The maximum shift of a host atom and density of states near the Fermi level of 15 point defects in crystals that contain platinum are given below. These values come from calculations with PBEsol in the unnamed plane-wave code.

```
crystal      crystal structure                                                                          defect  max. shift of a host atom (Å)  DOS within 0.4 eV of the Fermi level (states/eV per atom)
PtSi                      Pnma             Pt vacancy, −2% biaxial strain in the (001) plane, cell of 31 atoms                          0.224                                                       0.25
SrPt3P                  P4/nmm                                                    Sr vacancy, cell of 29 atoms                          0.195                                                       0.40
Pt2Si3Sn2C3               P3m1                                      C vacancy (next to 3 Si), cell of 39 atoms                          0.548                                                       0.31
Al4CoNiPt2                Amm2           Co vacancy, +1.5% biaxial strain in the (001) plane, cell of 31 atoms                          0.052                                                       0.45
SrPtSb                   P-6m2  Sb-on-Pt antisite, +0.75% biaxial strain in the (0001) plane, cell of 24 atoms                          0.646                                                       0.44
Co2PdPtSi4                  Pm                                             Si-on-Pd antisite, cell of 32 atoms                          0.138                                                       0.30
ZnAgPt2                 P4/mmm                                             Zn-on-Pt antisite, cell of 32 atoms                          0.093                                                       0.40
AuPtSn8                   C222                               Pt-on-Sn antisite (site 2 of 2), cell of 30 atoms                          0.828                                                       0.42
MnPt5P                  P4/mmm                                                N interstitial, cell of 29 atoms                          0.147                                                       0.43
MnPt8                   I4/mmm                           Pt vacancy (next to 1 Mn and 11 Pt), cell of 26 atoms                          0.063                                                       1.17
Fe2NiPt                   Cmmm                                                    Pt vacancy, cell of 31 atoms                          0.082                                                       0.84
SrGa2NiPt               P4/nmm                               Ni-on-Ga antisite (4-fold site), cell of 30 atoms                          0.082                                                       0.55
Fe6AuPt                 P4/mmm                            Fe vacancy (next to 8 Fe and 4 Pt), cell of 31 atoms                          0.034                                                       1.04
Fe6CoPt                   R-3m                                             Fe-on-Pt antisite, cell of 32 atoms                          0.075                                                       0.75
Al3NiPt                     Cm     N interstitial, −0.5% biaxial strain in the (11-20) plane, cell of 31 atoms                          0.299                                                       0.25
```

Compare any two crystals in the table. In most cases, the one with the larger maximum shift of a host atom has the lower density of states near the Fermi level. An example against the trend is the Sb-on-Pt antisite in SrPtSb compared with the Si-on-Pd antisite in Co2PdPtSi4. With 0.646 Å against 0.138 Å, the Sb-on-Pt antisite in SrPtSb has the larger maximum shift of a host atom. Its density of states near the Fermi level, however, is higher: 0.44 states/eV per atom against 0.30 states/eV per atom.